We calculated the work function and density of states near the Fermi level of 17 films that contain molybdenum with r2SCAN, using the unnamed plane-wave code, and collect the results here.

| crystal | crystal structure | film | work function (eV) | DOS within 0.2 eV of the Fermi level (states/eV per atom) |
|---|---|---|---|---|
| MoP(11-20) | WC type | 6.4 Å | 4.598 | 0.7 |
| Ag2Mo9(111) | – | 10 Å, Ag at the surface | 4.007 | 0.8 |
| RuW2Mo(001) | – | 9 Å, Ru at the surface | 4.752 | 1.0 |
| MoB2(11-20) | P6/mmm | 10.6 Å | 5.303 | 0.5 |
| WMo(001) | – | 9 Å, Mo at the surface | 4.741 | 0.8 |
| ZrMoN2(11-20) | P-6m2 | 6.0 Å | 3.571 | 0.8 |
| TaWMo2(010) | Cmm2 | 9.1 Å | 4.718 | 0.7 |
| TaW2Mo4(001) | – | 10 Å, Ta at the surface | 3.512 | 0.8 |
| NbW2Mo4(001) | – | 10 Å, Nb at the surface | 3.360 | 0.8 |
| MoN(11-20) | WC type | 7.1 Å | 4.370 | 0.6 |
| WMoSi4(100) | Cmmm | 4.6 Å | 4.196 | 0.6 |
| MoC(11-20) | WC type | 5.8 Å | 4.263 | 0.5 |
| W2MoSi6(100) | C2/m | 15.6 Å | 4.563 | 0.2 |
| HfTiMo2Si4(100) | C2/m | 6.3 Å | 3.932 | 0.6 |
| WMo8(100) | I4/mmm | 9.4 Å | 3.760 | 0.9 |
| W2MoSi4Ge2(100) | Fmm2 | 6.9 Å | 4.329 | 0.6 |
| NbW2Mo(001) | – | 9 Å, Nb at the surface | 4.687 | 0.7 |

Sorting the crystals by density of states near the Fermi level does not put them in any recognizable order of work function.